MACE calculations with MACE-MPA-0 give the defect formation energy and maximum shift of a host atom of the 12 point defects in crystals that contain zinc listed here.

| crystal | crystal structure | defect | defect formation energy (eV) | max. shift of a host atom (Å) |
|---|---|---|---|---|
| Mg3Zn2O5 | R-3m | Mg-on-Zn antisite, cell of 40 atoms | -2.86 | 0.032 |
| Mg3ZnO4 | Pm | O vacancy (site 3 of 4), cell of 31 atoms | 6.76 | 0.063 |
| MgZn2SeS2 | P3m1 | Se-on-S antisite (next to 3 Mg and 1 Zn), cell of 24 atoms | 0.42 | 0.095 |
| ZnCd3Se4 | P-43m | Cd-on-Zn antisite, cell of 32 atoms | 0.15 | 0.169 |
| MgZn2CdO4 | Pm | Cd-on-Mg antisite, cell of 32 atoms | 3.23 | 0.218 |
| MgZn2O3 | Pmm2 | O vacancy (site 4 of 4), cell of 23 atoms | 5.31 | 0.292 |
| ZnSiO3 | R32 | Si vacancy, cell of 39 atoms | 10.37 | 0.338 |
| MgZnCdO3 | P3m1 | Li interstitial, cell of 25 atoms | 1.24 | 0.359 |
| SrZnSbF | P4/nmm | O interstitial, cell of 33 atoms | -1.94 | 0.433 |
| CaZnNiP2 | I-4m2 | P vacancy, cell of 24 atoms | 0.33 | 0.691 |
| SrZn2Sb2 | P-3m1 | H interstitial, cell of 31 atoms | 0.84 | 0.700 |
| Mg2ZnCdS4 | R3m | S vacancy (next to 3 Mg and 1 Zn), cell of 31 atoms | 4.13 | 0.802 |

Sorting by defect formation energy reveals no consistent pattern in the maximum shift of a host atom. The mean defect formation energy is 4.01 eV for the 6 crystals that contain oxygen and 0.66 eV for all others. Energies are given for neutral defects, referenced to the pure elements for exchanged atoms.